The following table gathers the elastic constant C11, elastic constant C13 and elastic constant C12 of 13 crystals that contain sodium. All values come from calculations with SevenNet-l3i5, carried out in SevenNet 0.13.0.

| crystal | C11 (GPa) | C13 (GPa) | C12 (GPa) |
|---|---|---|---|
| NaLiSe2 (P6_3/mmc) | 30 | 9.7 | 26.22 |
| Na3AgO3 (P4_2/mnm) | 41 | 32.2 | 36.15 |
| Na3LiO2 (R-3m) | 46 | 25.4 | 22.27 |
| NaCu3O2 (R-3m) | 57 | 45.6 | 60.51 |
| Na2PbO2 (I4/mmm) | 60 | 11.2 | 7.46 |
| NaO3 (I4/mcm) | 69 | 9.5 | 31.76 |
| Na2AlBSe4 (I-4) | 69 | 30.5 | 26.69 |
| Na4LiF5 (R-3m) | 77 | 28.2 | 34.53 |
| KNa2AsO4 (I-42m) | 90 | 32.7 | 23.22 |
| KNaNb2O6 (R3m) | 201 | 71.3 | 92.64 |
| Na2TaSbO6 (R-3) | 264 | 87.1 | 78.16 |
| NaYSi2O6 (P4/mmm) | 325 | 172.2 | 146.58 |
| NaNb4O5F (P4/mmm) | 389 | 64.8 | 86.19 |

The elastic constant C12 is highest for NaYSi2O6, where it reaches 146.58 GPa, and lowest for Na2PbO2, where it comes to 7.46 GPa. In most cases, a crystal with a higher elastic constant C13 also has a higher elastic constant C12, though this should be read as a tendency rather than a strict rule.

Looking closely, Na3LiO2 and NaO3 do not fit the pattern. The elastic constant C13 is 25.4 GPa for Na3LiO2 and 9.5 GPa for NaO3, while the elastic constant C12 is 22.27 GPa for Na3LiO2 and 31.76 GPa for NaO3, so the elastic constant C12 of Na3LiO2 is lower. We see the same kind of departure in KNa2AsO4 and Na4LiF5. Of the two, KNa2AsO4 has the higher elastic constant C13, with 32.7 GPa against 28.2 GPa for Na4LiF5, and yet the elastic constant C12 of KNa2AsO4, 23.22 GPa, is lower than that of Na4LiF5, 34.53 GPa.